Birefringence and volume per atom for a set of crystals of space group R32

Each row of the table below is one of 15 crystals of space group R32. The columns give the birefringence and volume per atom, which we calculated with PBEsol in VASP.

| crystal | birefringence, extraordinary less ordinary index | volume per atom (Å³) |
|---|---|---|
| AlGaO3 | -0.0258 | 9.15 |
| MgGeO3 | 0.0358 | 9.69 |
| YAl2InO6 | -0.0427 | 10.01 |
| CdSiO3 | -0.1160 | 10.23 |
| LaLuAl2O6 | -0.0432 | 10.32 |
| LaYAl2O6 | -0.0378 | 10.46 |
| LaAl2BiO6 | 0.0308 | 10.76 |
| MgSnO3 | 0.0138 | 11.31 |
| LaYGa2O6 | -0.0701 | 11.34 |
| KBe2BO3F2 | -0.0916 | 11.85 |
| YGaO3 | -0.0796 | 11.99 |
| YScO3 | -0.0690 | 12.89 |
| BaAl2B2O7 | -0.0871 | 14.84 |
| SiO2 | 0.0185 | 16.18 |
| GeO2 | 0.0419 | 18.93 |

Of all the crystals, GeO2 had the highest birefringence (0.0419), while CdSiO3 had the lowest (-0.1160). Sorting the crystals by birefringence did not put the volume per atom in any clear order.